### A computational survey of minimum direct gaps in crystals of space group Cm

Using LDA within VASP, we calculated the minimum direct gaps of 10 crystals of space group Cm. The results are collected in the table. The geometries used here were obtained from an earlier relaxation with r2SCAN+rVV10. The mean atomic mass requires no calculation and is obtained from the chemical formula.

| crystal | mean atomic mass (u) | minimum direct gap (eV) |
|---|---|---|
| NaCNO | 16 | 4.478 |
| CuCNO | 26 | 2.625 |
| AgCNO | 37 | 2.195 |
| PtSn2Se3S3 | 85 | 1.086 |
| Mo4Te5S3 | 93 | 0.839 |
| WMo3Te5S3 | 100 | 0.771 |
| W2Mo2TeSe7 | 103 | 1.174 |
| WMoTeSe3 | 107 | 1.091 |
| GeBiSbTe4 | 131 | 0.314 |
| WMoTe4 | 132 | 1.043 |

The minimum direct gap ranges from 0.314 eV for GeBiSbTe4 to 4.478 eV for NaCNO. A higher mean atomic mass is, for the most part, accompanied by a smaller minimum direct gap. This tendency is not without exceptions. Although WMoTeSe3 has the higher mean atomic mass (107 u against 93 u for Mo4Te5S3), its minimum direct gap of 1.091 eV is larger than that of Mo4Te5S3, 0.839 eV. Likewise, W2Mo2TeSe7 does not follow the trend when compared with PtSn2Se3S3: its mean atomic mass is higher (103 u against 85 u), whereas its minimum direct gap, at 1.174 eV, is larger than the 1.086 eV of PtSn2Se3S3. Separating the 3 crystals that contain oxygen from the rest gives mean minimum direct gap values of 3.099 eV and 0.903 eV, respectively.